# Results for crystals that contain silicon (band gaps)

I calculated the band gaps of 8 crystals that contain silicon with WC, using ABINIT, and the values are collected in the table below. The structures themselves come from an earlier relaxation with r2SCAN. Unlike the other columns, the mean atomic mass needs no calculation. The formula determines it.

```
crystal            band gap (eV)  mean atomic mass (u)
SiC (R3m)                   1.87                  20.0
SiC (zinc blende)           1.27                  20.0
Si7Ge (P-43m)               0.29                  33.7
Si3Ge (Pmc2_1)              0.15                  39.2
Ti2Si3Ge (C222)             0.00                  42.1
Si2GeC (P3m1)               0.00                  35.2
Ti2TaSiC2 (P-6m2)           0.00                  54.8
Si7GeSn2 (R3m)              0.00                  50.7
```

Among the 5 crystals that contain germanium, the mean band gap is 0.09 eV, compared with 1.05 eV for the remaining ones. As far as I can see, band gap tends to drop as mean atomic mass rises in this set. I'd point out Si3Ge and Si2GeC as a counterexample. Si3Ge has a mean atomic mass of 39.2 u and Si2GeC one of 35.2 u, while their band gaps are 0.15 eV and 0.00 eV, so the band gap of Si3Ge is larger.